**Crystals that contain sulfur, with band gaps**

We calculated the band gaps of 7 crystals that contain sulfur with revPBE+D3(BJ), using PySCF. The table collects the results. Structure relaxation was done separately, with PBE+D3(BJ). The column with the mean atomic mass needs no calculation. The formula fixes it.

| crystal | mean atomic mass (u) | band gap (eV) |
|---|---|---|
| GaS (P-6m2) | 50.9 | 1.61 |
| Al2SeS (P-6m2) | 41.2 | 1.22 |
| Ga2SeS (P6_3mc) | 62.6 | 1.18 |
| InS (R3m) | 73.4 | 0.75 |
| Sn2SeS3 (P3m1) | 68.8 | 0.63 |
| GeSnSe2S2 (Pm) | 68.9 | 0.31 |
| In4Te2SeS (P3m1) | 103.2 | 0.17 |

The band gap ranges from 0.17 eV for In4Te2SeS up to 1.61 eV for GaS. Crystals with a higher mean atomic mass mostly have a smaller band gap. Al2SeS and GaS are one counterexample. The mean atomic mass of GaS (50.9 u) is higher than that of Al2SeS (41.2 u), but the band gap of GaS (1.61 eV) is larger than that of Al2SeS (1.22 eV).